The table lists the mean nearest-neighbour distance and surface energy of 10 films that contain barium, calculated with SevenNet-l3i5 in SevenNet.

\begin{tabular}{lrrrr}
\hline
crystal & crystal structure & film & mean nearest-neighbour distance (Å) & surface energy (J/m²) \\
\hline
Ba2LaTaO6(010) & C2/m & 9.1 Å & 2.17 & 1.04 \\
BaSrTiO4(100) & I4mm & 9.8 Å & 2.15 & 0.92 \\
BaPtSi3(100) & I4mm & 6.6 Å & 2.64 & 0.64 \\
BaCa2As2(100) & Cmc2\_1 & 9.3 Å & 2.92 & 0.51 \\
Ba2TaBiO6(010) & C2/m & 6.0 Å & 2.13 & 0.45 \\
Ba2Si3Ge(010) & Imm2 & 4.7 Å & 2.68 & 0.43 \\
BaCa2F6(10-10) & P-3m1 & 3.5 Å & 2.26 & 0.39 \\
Ba2AlAs(010) & Amm2 & 10.2 Å & 3.03 & 0.35 \\
Ba2S3(110) & I4\_1md & 6.2 Å & 2.68 & 0.34 \\
BaSn(001) & Cmcm & 11.8 Å & 3.32 & 0.31 \\
\hline
\end{tabular}

As a rule, the mean nearest-neighbour distance is smaller where the surface energy is higher, with some exceptions. BaCa2As2(100) runs against this: its surface energy is higher than that of BaCa2F6(10-10) (0.51 J/m² against 0.39 J/m²), yet its mean nearest-neighbour distance is larger (2.92 Å against 2.26 Å). Likewise, Ba2LaTaO6(010) does not follow the tendency relative to Ba2TaBiO6(010). Its surface energy is higher (1.04 J/m² against 0.45 J/m²), and its mean nearest-neighbour distance is nevertheless larger (2.17 Å against 2.13 Å).